The values of densities shown here for 8 crystals of space group C2/m come from PET-OMat-S calculations carried out in UPET. The mean atomic mass depends only on the formula, so it is not an outcome of the calculations.

\begin{tabular}{lrr}
\hline
crystal & density (g/cm³) & mean atomic mass (u) \\
\hline
Si5C & 2.5 & 25.41 \\
CsYZn8 & 5.0 & 74.49 \\
Cd2HgC3N6 & 5.4 & 45.46 \\
V3S4 & 4.3 & 40.15 \\
MoAs2 & 7.9 & 81.93 \\
Ba3Cd2Sb4 & 5.7 & 124.87 \\
Ge2SnSe3 & 5.7 & 83.48 \\
Sc2GaN3 & 5.1 & 33.61 \\
\hline
\end{tabular}

- Crystals with a higher density mostly show a higher mean atomic mass as well, with some exceptions.
- Comparing MoAs2 and Ba3Cd2Sb4 shows an exception. The density is higher for MoAs2 (7.9 g/cm³) than for Ba3Cd2Sb4 (5.7 g/cm³). The mean atomic mass, however, is lower for MoAs2 (81.93 u) than for Ba3Cd2Sb4 (124.87 u).
- The lower density of Ba3Cd2Sb4 comes from the room its atoms take up. They occupy 36.07 Å³ each, compared with 17.18 Å³ in MoAs2, which more than offsets their greater mass.
- The density of CsYZn8 and of Sc2GaN3 is nearly identical, at 5.0 g/cm³ and 5.1 g/cm³, yet the mean atomic mass is 74.49 u for CsYZn8 and 33.61 u for Sc2GaN3.
- MoAs2 has the highest density in the table, at 7.9 g/cm³, while Si5C has the lowest density, at 2.5 g/cm³.